**Computed effective electron mass, effective hole mass and mean nearest-neighbour distance of crystals of space group R3**

Below are 13 crystals of space group R3. Their effective electron mass, effective hole mass and mean nearest-neighbour distance come from PBE calculations carried out in VASP 6.6.1.

```
crystal,electron mass (mₑ),hole mass (mₑ),mean nearest-neighbour distance (Å)
MgZn5O6,0.19,0.6,2.00
HfCd2SnO6,0.26,1.5,2.12
Al5InAsP5,0.34,0.4,2.40
MgHf2CdO6,0.45,1.5,2.07
KLiNbBiO6,0.47,2.4,2.06
ZrSi5C6,0.49,1.1,1.91
La2ScInO6,0.62,1.9,2.18
TiSi5C6,0.70,1.6,1.90
CsTlPb2F6,0.85,0.7,2.51
LiTa2HO6,1.52,2.3,1.78
Y2ScAlO6,2.09,2.0,2.03
CaSc2HfO6,2.33,2.2,2.09
La5AlO9,3.48,5.7,2.18
```

Crystals with a larger effective hole mass mostly have a larger effective electron mass as well. The tendency does not hold for KLiNbBiO6 and CsTlPb2F6. Although KLiNbBiO6 has the larger effective hole mass, 2.4 mₑ compared with 0.7 mₑ, its effective electron mass of 0.47 mₑ is smaller than the 0.85 mₑ of CsTlPb2F6. Of all entries, La5AlO9 has the largest effective electron mass (3.48 mₑ) and MgZn5O6 has the smallest (0.19 mₑ).